For 12 crystals that contain silicon, the densities of states near the Fermi level were calculated in GPAW with r2SCAN. The results are tabulated here. The crystal structures were relaxed beforehand with PBEsol. Unlike the other columns, the mean atomic mass follows directly from the formula.

| crystal | structure | DOS within 0.2 eV of the Fermi level (states/eV per atom) | mean atomic mass (u) |
|---|---|---|---|
| RuSi | CsCl type | 0.107 | 64.6 |
| Pt4Si3Ge | Pm | 0.213 | 117.2 |
| NiIrSiGe | Pm | 0.222 | 87.9 |
| Ni4SiGe3 | Pm | 0.249 | 60.1 |
| NiIr3Si2Ge2 | Pm | 0.250 | 104.6 |
| ZrTiSi2 | Pmn2_1 | 0.263 | 48.8 |
| TiNbMoSi6 | P2 | 0.308 | 45.0 |
| MoSiC2 | R3m | 0.366 | 37.0 |
| VSi2 | P6_222 | 0.547 | 35.7 |
| NaYNi4Si2 | P-6m2 | 0.574 | 50.4 |
| YSi2 | P6/mmm | 0.586 | 48.4 |
| TaCr3Si4 | R3 | 0.793 | 56.2 |

The highest density of states near the Fermi level belongs to TaCr3Si4, at 0.793 states/eV per atom. The lowest density of states near the Fermi level belongs to RuSi, at 0.107 states/eV per atom. In most cases, the mean atomic mass is lower where the density of states near the Fermi level is higher. TaCr3Si4 runs against this: its density of states near the Fermi level is higher than that of TiNbMoSi6 (0.793 states/eV per atom against 0.308 states/eV per atom), yet its mean atomic mass is higher (56.2 u against 45.0 u). Of the listed crystals, 4 contain germanium. Their mean density of states near the Fermi level is 0.233 states/eV per atom, against 0.443 states/eV per atom for the remainder. Ni4SiGe3 (0.249 states/eV per atom) and NiIr3Si2Ge2 (0.250 states/eV per atom) match in density of states near the Fermi level. Their mean atomic mass differs: 60.1 u for Ni4SiGe3, 104.6 u for NiIr3Si2Ge2.